The following table contains the calculated maximum zone-centre phonon frequency without LO shift, elastic constant C12 and elastic constant C13 for 10 crystals of space group I4/mmm. All values were obtained with PET-OMAD-S in UPET.

| crystal | max. phonon at Γ, no LO shift (cm⁻¹) | C12 (GPa) | C13 (GPa) |
|---|---|---|---|
| Li2BC2 | 1493.9 | 111.50 | 18.83 |
| YAlIn2N4 | 592.5 | 92.59 | 121.82 |
| Sr2Bi | 138.6 | 13.12 | 11.64 |
| Ba3Mo2O7 | 550.0 | 92.27 | 87.29 |
| VMo4Si10 | 418.8 | 119.04 | 91.17 |
| AlAg8 | 198.4 | 71.29 | 96.93 |
| Zr4Sb4C | 351.6 | 43.93 | 58.61 |
| Ta3Pt4 | 186.1 | 278.31 | 164.03 |
| HfH2 | 1359.0 | 135.60 | 133.52 |
| V3Pt4 | 289.2 | 290.45 | 184.44 |

In this set of crystals, the maximum zone-centre phonon frequency without LO shift varied without any apparent dependence on the elastic constant C12. Of the crystals in the table, Li2BC2 had the highest maximum zone-centre phonon frequency without LO shift (1493.9 cm⁻¹) and Sr2Bi the lowest maximum zone-centre phonon frequency without LO shift (138.6 cm⁻¹).